Films with (100) faces that contain germanium: calculated density of states near the Fermi level and work function

We calculated the density of states near the Fermi level and work function of 8 films with (100) faces that contain germanium at the RPBE level with SIESTA 5.4.2. The values are listed in the table below. Structural relaxation had been carried out with PBE before the present calculations.

```
crystal           crystal structure                    film  DOS within 0.2 eV of the Fermi level (states/eV per atom)  work function (eV)
Pd2Pt6Si3Ge(100)                  –  8 Å, Pd at the surface                                                       0.60               4.765
Pt2SiGe(100)                      –  8 Å, Ge at the surface                                                       0.28               4.728
Ge5C(100)                      Imm2                   5.7 Å                                                       0.40               4.566
Ta2Pt6Si3Ge(100)                  –  8 Å, Ta at the surface                                                       0.43               4.474
NiPdGe(100)                  P4/nmm                   5.5 Å                                                       0.50               4.251
Ta5Ge2As3(100)                    –  9 Å, Ge at the surface                                                       0.65               4.211
Pt6Si3GeSn2(100)                  –  8 Å, Sn at the surface                                                       0.36               4.085
HfTiSi2Ge2(100)                  C2                   6.6 Å                                                       0.59               3.862
```

No clear relation between the density of states near the Fermi level and the work function is apparent in this table. Of the crystals listed, 4 contain platinum. Their work function averages 4.513 eV, whereas the remaining crystals average 4.223 eV. Pd2Pt6Si3Ge(100) shows the largest work function of all entries, 4.765 eV. At the other end of the range lies HfTiSi2Ge2(100), with 3.862 eV.